Calculated density and density of states near the Fermi level of crystals of three elements

The table below lists the density and density of states near the Fermi level of 7 crystals of three elements, all calculated with LDA in Quantum ESPRESSO 7.5.

| crystal | density (g/cm³) | DOS within 0.2 eV of the Fermi level (states/eV per atom) |
|---|---|---|
| NiHO2 (Cmcm) | 5.09 | 0.3 |
| SrAlGe (P-6m2) | 4.35 | 0.4 |
| MgPtSb (half-Heusler) | 9.41 | 0.4 |
| La3InN (Pm-3m) | 7.15 | 0.5 |
| ZrPd2Si2 (I4/mmm) | 7.86 | 0.5 |
| Hf4ZnPt (C2/m) | 14.72 | 0.6 |
| ZrAlIr4 (F-43m) | 15.53 | 0.7 |

On the whole, a higher density goes with a higher density of states near the Fermi level in this table. Check MgPtSb and La3InN for yourself. MgPtSb has the higher density (9.41 g/cm³, against 7.15 g/cm³ for La3InN), yet its density of states near the Fermi level (0.4 states/eV per atom) is lower than that of La3InN (0.5 states/eV per atom). In this set, no crystal has a density above that of ZrAlIr4 (15.53 g/cm³), and none has one below that of SrAlGe (4.35 g/cm³).